Computed lattice parameter a and density for crystals with the zinc-blende structure

We calculated the lattice parameter a and density of 7 crystals with the zinc-blende structure. The method was LAK. The calculations ran in VASP. The mean atomic mass is not a result of the calculations. It follows from the formula.

| crystal | a (Å) | mean atomic mass (u) | density (g/cm³) |
|---|---|---|---|
| CdTe | 6.699 | 120 | 5.30 |
| GaSb | 6.258 | 96 | 5.19 |
| TiSe | 5.808 | 63 | 4.30 |
| ZnSe | 5.753 | 72 | 5.04 |
| ZnS | 5.458 | 49 | 3.98 |
| BAs | 4.830 | 43 | 5.05 |
| BN | 3.627 | 12 | 3.45 |

Crystals with a larger lattice parameter a mostly have a higher mean atomic mass as well. The tendency does not hold for TiSe and ZnSe. The lattice parameter a of TiSe is 5.808 Å, that of ZnSe is 5.753 Å. The mean atomic mass of TiSe is 63 u, that of ZnSe is 72 u, so it is lower for TiSe. No crystal in the table has a lattice parameter a above that of CdTe, which is 6.699 Å. No crystal has one below that of BN, which is 3.627 Å.